**Calculated maximum lasting d-shell moment and quasiparticle mass enhancement of crystals of space group I4/mmm**

We calculated the maximum lasting d-shell moment and quasiparticle mass enhancement of 12 crystals of space group I4/mmm. The method was PBEsol+DMFT, and the program was w2dynamics. The atomic positions and cells had been relaxed with r2SCAN before these runs. The DMFT results are for the paramagnetic state at 600 K. Note one point about the mean atomic mass. It is taken from the formula, not calculated.

| crystal | max. lasting moment of a d shell (μB) | mean atomic mass (u) | mass enhancement |
|---|---|---|---|
| Al3Fe4 | 1.557 | 43.48 | 3.68 |
| TiCo2Si2 | 0.156 | 44.38 | 1.26 |
| VCo2Si2 | 0.744 | 45.00 | 1.62 |
| Sr2RuO4 | 0.844 | 48.62 | 1.94 |
| NbSi2 | 0.088 | 49.69 | 1.06 |
| ZrCo2Si2 | 0.122 | 53.05 | 1.23 |
| HfNi2Si2 | 0.053 | 70.41 | 1.13 |
| HfCo2Si2 | 0.134 | 70.51 | 1.23 |
| NbGe2 | 0.076 | 79.39 | 1.07 |
| NbPb2O4 | 0.157 | 81.61 | 1.08 |
| V2W | 0.220 | 95.24 | 1.21 |
| Au3Pd | 0.008 | 174.33 | 1.01 |

The maximum lasting d-shell moment ranges from 0.008 μB for Au3Pd to 1.557 μB for Al3Fe4. As a rule, the maximum lasting d-shell moment is larger where the quasiparticle mass enhancement is larger. The rule does not always hold. NbPb2O4 and ZrCo2Si2 are a counterexample. With 1.23 against 1.08, ZrCo2Si2 has the larger quasiparticle mass enhancement. But its maximum lasting d-shell moment is smaller: 0.122 μB, against 0.157 μB for NbPb2O4.